This table covers 11 crystals of space group Amm2. For each, the minimum direct gap and formation energy were computed with PBEsol. CP2K was used.

```
crystal      minimum direct gap (eV)  formation energy (eV/atom)
ZrHf3O8                        4.485                       −3.66
Sr2ZrTiO6                      3.110                       −3.30
KHf2AlO6                       3.495                       −2.94
HfGeO3                         2.911                       −2.54
Ba2TaBiO6                      0.829                       −2.53
HfGeO4                         4.366                       −2.44
Sr2TiPbO6                      1.553                       −2.41
HfSnPb2O6                      2.229                       −1.97
Sc2AlIn3N6                     1.560                       −0.72
Al2GaInAs3P                    0.312                       −0.33
Si15Sn                         0.428                        0.05
```

In most cases, a larger minimum direct gap goes with a lower formation energy. Exceptions may occur. One exception is HfSnPb2O6 compared with Ba2TaBiO6: HfSnPb2O6 has the larger minimum direct gap of the two (2.229 eV against 0.829 eV), yet its formation energy is higher (−1.97 eV/atom against −2.53 eV/atom). The minimum direct gap is almost equal for Sr2TiPbO6 (1.553 eV) and Sc2AlIn3N6 (1.560 eV). The formation energy, however, is −2.41 eV/atom for Sr2TiPbO6 and −0.72 eV/atom for Sc2AlIn3N6. Averaged over the 8 crystals that contain oxygen, the formation energy is −2.72 eV/atom. Averaged over the others, it is −0.33 eV/atom. The formation energy ranges from −3.66 eV/atom for ZrHf3O8 to 0.05 eV/atom for Si15Sn.